# Calculated ionisation energy, electron affinity and band gap of films with (11-20) faces

The ionisation energy, electron affinity and band gap of 19 films with (11-20) faces were calculated with HSE06@PBE, using GPAW 26.7.0, and are collected in the table. The geometries used here come from relaxations with PBE.

| crystal | crystal structure | film | ionisation energy (eV) | electron affinity (eV) | band gap (eV) |
|---|---|---|---|---|---|
| CsMgCl3(11-20) | P6_3/mmc | 7.4 Å | 7.8 | 1.779 | 6.017 |
| KBrO3(11-20) | R3m | 12.1 Å | 7.6 | 1.926 | 5.653 |
| ZnBeO2(11-20) | P3m1 | 7.4 Å | 7.5 | 3.234 | 4.242 |
| K2NaCl3(11-20) | P-3m1 | 4.3 Å | 7.2 | 1.389 | 5.785 |
| ZnCdO2(11-20) | P3m1 | 5.2 Å | 7.1 | 4.628 | 2.469 |
| CaHfO2F2(11-20) | R3m | 7.4 Å | 6.9 | 1.242 | 5.707 |
| ZnBeSe2(11-20) | P3m1 | 3.9 Å | 6.9 | 2.675 | 4.254 |
| MgBeO2(11-20) | P3m1 | 4.5 Å | 6.8 | 1.933 | 4.903 |
| Zn3Se2S(11-20) | P3m1 | 4.0 Å | 6.7 | 3.138 | 3.550 |
| AlGaInN3(11-20) | P3m1 | 9.9 Å | 6.2 | 4.190 | 1.969 |
| InAlN2(11-20) | P3m1 | 8.3 Å | 6.1 | 4.107 | 1.976 |
| Si5Ge(11-20) | P3m1 | 3.9 Å, H-capped | 5.5 | 2.680 | 2.840 |
| CdPbSeS(11-20) | R3m | 8.3 Å | 5.4 | 3.342 | 2.104 |
| NaBiSeS(11-20) | R3m | 6.2 Å | 5.2 | 3.795 | 1.389 |
| Ge2SnTeSe2(11-20) | P3m1 | 8.3 Å | 5.1 | 3.925 | 1.173 |
| MgPbSeS(11-20) | R3m | 6.1 Å | 5.0 | 3.600 | 1.401 |
| BaSr2MgO4(11-20) | – | 8 Å, Mg at the surface | 5.0 | 1.933 | 3.037 |
| GaBAs2(11-20) | R3m | 14.9 Å | 4.9 | 4.107 | 0.768 |
| CaGaGeH(11-20) | P3m1 | 6.2 Å | 4.3 | 3.420 | 0.834 |

- The electron affinity ranges from 1.242 eV for CaHfO2F2(11-20) to 4.628 eV for ZnCdO2(11-20).
- The band gap tends to fall as the electron affinity rises.
- Compare ZnCdO2(11-20) with CaGaGeH(11-20): the electron affinity is 4.628 eV and 3.420 eV respectively, so ZnCdO2(11-20) has the larger electron affinity, yet its band gap is larger (2.469 eV against 0.834 eV).
- KBrO3(11-20) (1.926 eV) and BaSr2MgO4(11-20) (1.933 eV) are close in electron affinity. Their band gaps, 5.653 eV and 3.037 eV, are not.